## The mean nearest-neighbour distance and energy above the bulk of sheets that contain selenium

For 7 sheets that contain selenium, the mean nearest-neighbour distance and energy above the bulk given below were calculated with PBE+D3 using GPAW.

| crystal | form | mean nearest-neighbour distance (Å) | energy above the bulk (J/m²) |
|---|---|---|---|
| Sb2TeSe2 | 2 layers | 2.8856 | 0.35 |
| SnSe2 | 2 layers | 2.7348 | 0.32 |
| SnSeS | 4 layers | 2.6470 | 0.32 |
| GeSeS | single layer | 2.4885 | 0.31 |
| GaInSeS | 2 layers | 2.5164 | 0.29 |
| InSe | 2 layers | 2.6629 | 0.29 |
| Ga2SeS | 3 layers | 2.4240 | 0.27 |

- In most pairs of crystals, the one whose mean nearest-neighbour distance is larger also has the higher energy above the bulk.
- InSe has a larger mean nearest-neighbour distance than GeSeS (2.6629 Å against 2.4885 Å), yet its energy above the bulk is lower, at 0.29 J/m² against 0.31 J/m².
- Sb2TeSe2 shows the highest energy above the bulk in the table (0.35 J/m²), while Ga2SeS shows the lowest energy above the bulk (0.27 J/m²).